The table below contains 7 crystals of three elements. For each of them it gives the formation energy and bulk modulus, which were calculated with PBE using CP2K 2026.2.

| crystal | structure | formation energy (eV/atom) | bulk modulus (GPa) |
|---|---|---|---|
| LiPbN | P4_2/mmc | 0.22 | 59.56 |
| AlOs2Mo | Heusler | -0.09 | 282.37 |
| Pd8PI | P-4 | -0.12 | 116.28 |
| AlGaCo | half-Heusler | -0.18 | 115.56 |
| Ga4SbAs3 | P-43m | -0.28 | 54.89 |
| Ti2PtMo | Heusler | -0.67 | 197.84 |
| ScTaO4 | Cmmm | -3.20 | 190.62 |

The bulk modulus does not follow the formation energy in any clear way here. The highest bulk modulus in the table belongs to AlOs2Mo, at 282.37 GPa. The lowest belongs to Ga4SbAs3, at 54.89 GPa.